Computed mean nearest-neighbour distance, density of states near the Fermi level and density of crystals of two elements

We calculate the mean nearest-neighbour distance, density of states near the Fermi level and density of 13 crystals of two elements with SG4 in VASP 6.6.1 and collect the values in the table below.

```
crystal,structure,mean nearest-neighbour distance (Å),DOS within 0.2 eV of the Fermi level (states/eV per atom),density (g/cm³)
CuPt7,Fm-3m,2.7407,1.2,20.4
CdPt3,Cu3Au type,2.8124,1.0,18.4
Zr3C,R-3c,2.2855,0.9,6.4
AgPt3,Cu3Au type,2.7819,0.9,18.9
Zr3N,R-3c,2.2452,0.8,6.7
GaAs,rock salt,2.6432,0.5,6.5
Al2Ir,I4_1/amd,2.5837,0.4,8.9
Al2Cu,I4_1/amd,2.5795,0.3,4.4
CuAu7,Fm-3m,2.8490,0.3,18.3
SiGe,Iba2,2.3754,0.2,4.4
AlP,P6_3/mmc,2.3409,0.2,2.5
GeB,Iba2,1.9016,0.1,5.5
GeC,Iba2,1.7495,0.0,6.2
```

The mean nearest-neighbour distance peaks at 2.8490 Å for CuAu7 and bottoms out at 1.7495 Å for GeC. A larger mean nearest-neighbour distance tends to go with a higher density. Compare Al2Cu with Zr3N: Al2Cu has the larger mean nearest-neighbour distance (2.5795 Å versus 2.2452 Å) but the lower density (4.4 g/cm³ versus 6.7 g/cm³). AlP and GeC form one more exception. AlP has the larger mean nearest-neighbour distance, 2.3409 Å against 1.7495 Å, but the density of AlP, at 2.5 g/cm³, is lower than the 6.2 g/cm³ we find for GeC.